The table below lists the density and volume per atom of 16 crystals of three elements, as calculated with PBE in the unnamed plane-wave code.

```
crystal   structure  density (g/cm³)  volume per atom (Å³)
MgZr2H6       P-3m1              4.4                   8.9
Al3FeCo2      P-3m1              6.1                  11.6
Ga2GeO5      Pmc2_1              4.9                  12.5
NbRu3C        Pm-3m             10.2                  13.3
ZnGeO2         R-3m              5.3                  13.4
MnSiO          Immm              4.0                  13.6
Mg2Si3N3       Cmm2              2.6                  14.0
NbAl2F3      I4/mmm              3.8                  14.8
Sn3PbO4        I4mm              6.7                  19.5
MgCd3S4      P4/mmm              5.1                  20.1
Al3B2Sb      P6/mmm              2.9                  21.6
LaNb4O       P4/mmm              6.6                  22.0
Rb3Sc2N3       P4mm              3.1                  25.6
Zr2HfS6         R-3              3.9                  26.4
Ge2Bi2S       P-3m1              6.0                  32.8
MgCd5Te6       P3m1              5.2                  35.9
```

- Sorting the crystals by volume per atom gives no recognizable order in the density.
- The relation used throughout is that density is the mean atomic mass over the volume per atom. When the mass is given in u and the volume in Å³, a factor of 1.6605 yields g/cm³.
- Averaged over the 3 crystals that contain niobium, the density is 6.9 g/cm³. For the remaining crystals the mean is 4.6 g/cm³.